**Results for crystals that contain magnesium: refractive index at 193 nm and refractive index at 589 nm**

For 8 crystals that contain magnesium, the refractive index at 193 nm and refractive index at 589 nm were calculated with r2SCAN (shifted to the evGW@r2SCAN gap) using VASP and are given below. Some of the crystals considered here are hypothetical, and calculations of this type cannot show whether they can be prepared.

```
crystal     structure  refractive index at 193 nm  refractive index at 589 nm
Mg3ZnSe4        P-43m                       3.056                       2.119
Mg3ZnSe2S2       Cmm2                       2.814                       2.054
Mg3ZnSe2S2         Pm                       2.790                       2.052
Mg3ZnS4         P-43m                       2.684                       1.981
Mg3BeGe4P8         C2                       2.200                       3.162
MgBe3Ge4P8         C2                       2.119                       3.297
MgBeGe2P4         I-4                       2.011                       3.286
MgGeP2          I-42d                       1.977                       3.184
```

Crystals with a higher refractive index at 193 nm tend to have a lower refractive index at 589 nm. The trend does not hold for Mg3ZnSe4 and Mg3ZnS4. Although the refractive index at 193 nm of Mg3ZnSe4 is higher (3.056 versus 2.684), its refractive index at 589 nm, 2.119, is higher than that of Mg3ZnS4, 1.981. MgBe3Ge4P8 has the highest refractive index at 589 nm in the table at 3.297, while Mg3ZnS4 has the lowest at 1.981. A mean refractive index at 589 nm of 3.232 is found for the 4 crystals that contain germanium, against 2.051 for all others.